Defect formation energy, outward shift of the neighbours and maximum shift of a host atom of gallium vacancies in crystals that contain phosphorus

Here are 11 gallium vacancies in crystals that contain phosphorus. The defect formation energy, outward shift of the neighbours and maximum shift of a host atom in each row come from PET-OMat-S calculations run in UPET 0.3.1.

| crystal | crystal structure | defect | defect formation energy (eV) | mean outward shift of neighbours (Å) | max. shift of a host atom (Å) |
|---|---|---|---|---|---|
| Ga2PN | P3m1 | Ga vacancy (next to 4 N), cell of 31 atoms | 4.460 | 0.262 | 0.30 |
| AlGaInP3 | P3m1 | Ga vacancy (site 1 of 2), cell of 35 atoms | 4.215 | −0.039 | 0.12 |
| AlGa4InP6 | P3m1 | Ga vacancy (site 2 of 4), cell of 35 atoms | 4.184 | −0.052 | 0.11 |
| Ga5InP6 | Pmm2 | Ga vacancy (site 2 of 3), cell of 23 atoms | 4.240 | −0.064 | 0.14 |
| Ga3AsP2 | P3m1 | Ga vacancy (next to 4 P), cell of 23 atoms | 3.985 | −0.084 | 0.18 |
| Ga6SbAs2P3 | P3m1 | Ga vacancy (next to 1 As and 3 P), cell of 35 atoms | 3.179 | −0.118 | 0.31 |
| Ga2InAsP2 | Imm2 | Ga vacancy, cell of 29 atoms | 3.626 | −0.181 | 0.37 |
| Al3Ga3As4P2 | P3m1 | Ga vacancy (site 1 of 3), cell of 35 atoms | 3.119 | −0.222 | 0.29 |
| Ga6Sb3As2P | Pm | Ga vacancy (site 5 of 6), cell of 23 atoms | 1.906 | −0.247 | 0.27 |
| Ga3SbAsP | P3m1 | Ga vacancy (next to 3 As and 1 Sb), cell of 23 atoms | 2.313 | −0.268 | 0.42 |
| Ga6Sb3AsP2 | P3m1 | Ga vacancy (site 6 of 6), cell of 35 atoms | 2.082 | −0.526 | 2.18 |

The defect formation energy ranges from 1.906 eV for the Ga vacancy in Ga6Sb3As2P up to 4.460 eV for the Ga vacancy in Ga2PN. Crystals with a higher defect formation energy mostly have a larger outward shift of the neighbours too. Compare the Ga vacancy in Ga5InP6 and the Ga vacancy in AlGaInP3. The defect formation energy of the Ga vacancy in Ga5InP6 is higher, 4.240 eV against 4.215 eV, but its outward shift of the neighbours is smaller: −0.064 Å against −0.039 Å. Averaged over the 4 crystals that contain antimony, the defect formation energy is 2.370 eV. Over the remaining ones it is 3.976 eV. Defect energies refer to neutral defects, with atoms exchanged against the pure elements.